Listed here are 11 point defects in crystals that contain niobium with their maximum shift of a host atom, density of states near the Fermi level and outward shift of the neighbours, each obtained from a PBE calculation in Quantum ESPRESSO.

```
crystal     crystal structure                                                                                      defect  max. shift of a host atom (Å)  DOS within 0.4 eV of the Fermi level (states/eV per atom)  mean outward shift of neighbours (Å)
HfNbN2                  P-6m2                                                                Nb vacancy, cell of 35 atoms                            0.1                                                       0.35                                  0.11
TaNbN2                  P-6m2                                                                Nb vacancy, cell of 35 atoms                            0.2                                                       0.22                                  0.11
TaNb2N3                 P-6m2                                                                Ta vacancy, cell of 23 atoms                            0.1                                                       0.28                                  0.08
TaNb2WC2                 P3m1                                                                Ta vacancy, cell of 23 atoms                            0.1                                                       0.44                                  0.05
Nb2N                    P-31m                                                                Nb vacancy, cell of 26 atoms                            0.1                                                       0.44                                  0.05
Ta3NbC4                  Cmmm                                                                Nb vacancy, cell of 31 atoms                            0.1                                                       0.31                                  0.02
Ti3NbB4                    Pm  Nb-on-Ti antisite (site 2 of 3), −2.4% biaxial strain in the (010) plane, cell of 32 atoms                            0.0                                                       0.45                                  0.02
NbMoCN                   P3m1                                                         Nb-on-Mo antisite, cell of 36 atoms                            0.0                                                       0.35                                  0.02
TiNb2MoN4                P3m1                                                         Nb-on-Mo antisite, cell of 32 atoms                            0.0                                                       0.41                                  0.01
Nb8CN7                  P-3m1                                                   N vacancy (site 2 of 3), cell of 31 atoms                            0.1                                                       0.35                                  0.00
TiNb2Mo2N5               P3m1                                           Ti-on-Mo antisite (site 1 of 2), cell of 40 atoms                            0.0                                                       0.32                                 -0.01
```

Looking across the table, outward shift of the neighbours and maximum shift of a host atom tend to rise together, although the trend is not strict. The trend does not hold for the Nb-on-Ti antisite in Ti3NbB4 and the N vacancy in Nb8CN7. Although the Nb-on-Ti antisite in Ti3NbB4 has the larger outward shift of the neighbours (0.02 Å against 0.00 Å), its maximum shift of a host atom is smaller: 0.0 Å against 0.1 Å. On average, the outward shift of the neighbours comes to 0.01 Å for the 3 crystals that contain molybdenum, against 0.06 Å for the rest.